## Exercise: Debye temperature, bulk modulus and lattice parameter a for crystals with the rock-salt structure

The Debye temperature, bulk modulus and lattice parameter a of 9 crystals with the rock-salt structure were calculated with MACE-MPA-0. The program was MACE. The results are in the table. The mean atomic mass does not come from the calculations. It is found from the formula alone.

```
crystal,elastic Debye temperature (K),bulk modulus (GPa),mean atomic mass (u),a (Å)
VC,927.1,351.5,31.5,4.16
TaC,571.9,384.9,96.5,4.47
NbC,707.9,334.6,52.5,4.50
HfN,449.3,283.4,96.2,4.53
MnS,357.2,53.6,43.5,5.12
ScS,525.9,105.2,38.5,5.20
HgS,181.6,69.0,116.3,5.59
CeS,309.6,72.0,86.1,5.70
GaTe,214.2,49.2,98.7,5.92
```

- Crystals with a higher Debye temperature mostly have a smaller lattice parameter a.
- NbC has a higher Debye temperature than TaC (707.9 K against 571.9 K). Yet its lattice parameter a is larger: 4.50 Å against 4.47 Å.
- Of all the crystals, VC has the highest Debye temperature. It is 927.1 K. At the other end stands HgS, with 181.6 K.